This brief covers 10 films that contain hydrogen. The ionisation energy, band gap and electron affinity in the table come from my PBE calculations in Quantum ESPRESSO.

| crystal | crystal structure | film | ionisation energy (eV) | band gap (eV) | electron affinity (eV) |
|---|---|---|---|---|---|
| LaH3(110) | Fm-3m | 9.8 Å | 2.466 | 0.7 | 1.731 |
| CsH(110) | CsCl type | 13.6 Å | 2.853 | 2.1 | 0.767 |
| CsRbH2(11-20) | R-3m | 4.4 Å | 3.208 | 2.3 | 0.877 |
| NaH(001) | rock salt | 16.8 Å | 4.209 | 3.3 | 0.932 |
| BaSrH4(101) | P4/mmm | 7.1 Å | 4.215 | 2.0 | 2.227 |
| K2SiHF5(110) | – | 12 Å, H at the surface | 5.870 | 4.7 | 1.132 |
| MgH2(100) | rutile | 9.0 Å | 6.102 | 3.5 | 2.646 |
| AlH3(010) | Pnnm | 11.1 Å | 6.229 | 2.8 | 3.391 |
| ScHO2(010) | Pnma | 6.5 Å | 6.257 | 4.3 | 2.001 |
| AlHO2(110) | Pnma | 4.1 Å | 6.591 | 3.9 | 2.643 |

AlH3(010) has the largest electron affinity here (3.391 eV), while CsH(110) has the smallest (0.767 eV). As a rule, the electron affinity is larger where the ionisation energy is higher, with some exceptions.

I note an exception in CsRbH2(11-20) and LaH3(110). The ionisation energy is 3.208 eV for CsRbH2(11-20) and 2.466 eV for LaH3(110), and the electron affinity is 0.877 eV and 1.731 eV, so the electron affinity of CsRbH2(11-20) is smaller. I find another exception in ScHO2(010) and MgH2(100): ScHO2(010) has the higher ionisation energy of the two (6.257 eV versus 6.102 eV) and still shows a smaller electron affinity (2.001 eV versus 2.646 eV). The ionisation energy hardly differs between NaH(001) (4.209 eV) and BaSrH4(101) (4.215 eV), while the electron affinity does, at 0.932 eV against 2.227 eV.